Calculated electron affinity, ionisation energy and band gap of films that contain lithium

For this exercise I calculated the electron affinity, ionisation energy and band gap of 6 films that contain lithium with LDA, running SIESTA, and collected the results in the table below. Before these calculations, I relaxed the crystal structures with a different method, r2SCAN.

| crystal | crystal structure | film | electron affinity (eV) | ionisation energy (eV) | band gap (eV) |
|---|---|---|---|---|---|
| NaLiSiH6(110) | F-43m | 5.0 Å | 2.86 | 4.91 | 2.046 |
| LiTaO2(11-20) | P6_3/mmc | 7.2 Å | 2.89 | 3.12 | 0.223 |
| LiGe2N3(110) | Cmc2_1 | 14.3 Å | 3.30 | 5.88 | 2.578 |
| CaLi2SiO4(100) | I-42m | 5.0 Å | 3.31 | 6.75 | 3.441 |
| LiNbO3(001) | C2/c | 19.6 Å | 3.58 | 6.21 | 2.630 |
| Li3AlGa2Se3S3(010) | Cm | 16.5 Å | 4.39 | 5.48 | 1.087 |

No crystal in the table has a band gap above that of CaLi2SiO4(100) (3.441 eV) or below that of LiTaO2(11-20) (0.223 eV). On the whole, band gap rises with ionisation energy in this table, though not in every case. Compare Li3AlGa2Se3S3(010) with NaLiSiH6(110): with ionisation energy values of 5.48 eV and 4.91 eV, the ionisation energy of Li3AlGa2Se3S3(010) is higher. Its band gap, however, is smaller, at 1.087 eV against 2.046 eV.